Crystals that contain silver and their density of states near the Fermi level and formation energy

Below you'll find 9 crystals that contain silver with their density of states near the Fermi level and formation energy. These are calculated values. The method was PBE, run in VASP 6.6.1.

```
crystal,DOS within 0.2 eV of the Fermi level (states/eV per atom),formation energy (eV/atom)
NbAlAgRu (F-43m),1.0,-0.100
InNiAg (P6_3/mmc),0.5,0.147
AgPb2 (P6/mmm),0.5,0.231
AlAg (I4_1/amd),0.4,-0.021
InAg2Au (Heusler),0.3,-0.053
AlAg3 (Fm-3m),0.3,-0.040
Li2AgSn (F-43m),0.3,-0.377
Li3Ag3Sn2 (Pmm2),0.3,-0.264
Na2NbAgO4 (P-6m2),0.2,-1.554
```

For formation energy, AgPb2 is at the top with 0.231 eV/atom. Na2NbAgO4 is at the bottom with -1.554 eV/atom. Crystals with a higher density of states near the Fermi level mostly have a higher formation energy as well. It is a tendency, not a strict rule. NbAlAgRu is one case that doesn't fit. Its density of states near the Fermi level of 1.0 states/eV per atom is higher than the 0.4 states/eV per atom of AlAg. Its formation energy of -0.100 eV/atom is lower than the -0.021 eV/atom of AlAg.